# Minimum optical phonon frequency, maximum zone-centre phonon frequency without LO shift and volume per atom in crystals that contain cadmium, calculated values

The table lists 9 crystals that contain cadmium. For each crystal it gives the minimum optical phonon frequency, maximum zone-centre phonon frequency without LO shift and volume per atom. All values were calculated with PBE in VASP 6.6.1.

```
crystal	structure	min. optical phonon at Γ (cm⁻¹)	max. phonon at Γ, no LO shift (cm⁻¹)	volume per atom (Å³)
CdSnSb2	R3m	31.47	174.33	36.324
MgCd2HgTe4	Amm2	22.62	239.35	35.938
SrCd2As2	P-3m1	58.99	157.29	26.492
ZnCd2SeS2	P3m1	40.28	303.01	25.246
MgCd2S3	I-4m2	52.32	336.52	25.026
Li2CdSiSe4	I-4	56.73	394.17	24.945
Mg2ZnCdSe4	P4mm	-70.36	232.28	21.350
CdGeAsN	P3m1	71.44	655.33	20.204
Li6CdO4	P4_2/nmc	-71.50	640.28	10.112
```

- The largest volume per atom belongs to CdSnSb2, with 36.324 Å³. The smallest belongs to Li6CdO4, with 10.112 Å³.
- The volume per atom mostly falls as the maximum zone-centre phonon frequency without LO shift grows. A few crystals may break this pattern.
- Compare ZnCd2SeS2 with Mg2ZnCdSe4. The maximum zone-centre phonon frequency without LO shift is higher for ZnCd2SeS2, at 303.01 cm⁻¹ against 232.28 cm⁻¹. The volume per atom of ZnCd2SeS2, 25.246 Å³, is nevertheless larger than that of Mg2ZnCdSe4, 21.350 Å³.

With PBE, calculated volumes are usually slightly too large. This makes the densities slightly too low. The table lists imaginary phonon frequencies as negative numbers. Any imaginary frequency means the structure is unstable as given.